## Electron affinity, ionisation energy and minimum direct gap of films that contain arsenic

This table contains calculated values of electron affinity, ionisation energy and minimum direct gap for 11 films that contain arsenic. The calculations used r2SCAN+D3(BJ) and were carried out in VASP 6.6.1. Structural relaxation was performed separately, with PBE.

```
crystal,crystal structure,film,electron affinity (eV),ionisation energy (eV),minimum direct gap (eV)
Ga3SbAsP(010),Cm,8.2 Å,3.912,5.2,1.373
AlAs(10-10),wurtzite,3.5 Å,3.048,5.9,2.844
In2SbAs(110),–,"9 Å, Sb at the surface",3.854,4.7,0.852
Al4SbAsP2(11-20),R3m,8.1 Å,4.223,5.4,1.485
AlIn2AsP2(11-20),P3m1,10.4 Å,4.130,5.5,1.616
Al2GaAs2N(100),Imm2,5.7 Å,4.504,5.4,1.044
TlAs(110),–,"9 Å, As at the surface",4.491,4.9,0.393
BAs(110),zinc blende,20.4 Å,4.707,5.3,1.771
InAs(110),–,"9 Å, As at the surface",4.092,5.2,1.069
Li3As(11-20),P6/mmm,11.3 Å,2.950,4.1,1.260
Al3AsP2(100),I-4m2,3.9 Å,3.661,6.1,2.579
```

The largest minimum direct gap in the table belongs to AlAs(10-10) (2.844 eV), the smallest to TlAs(110) (0.393 eV). Crystals with a larger minimum direct gap mostly have a higher ionisation energy as well. The tendency does not hold for Ga3SbAsP(010) compared with Al2GaAs2N(100). Although the minimum direct gap of Ga3SbAsP(010) is larger (1.373 eV against 1.044 eV), its ionisation energy, 5.2 eV, is lower than the 5.4 eV of Al2GaAs2N(100).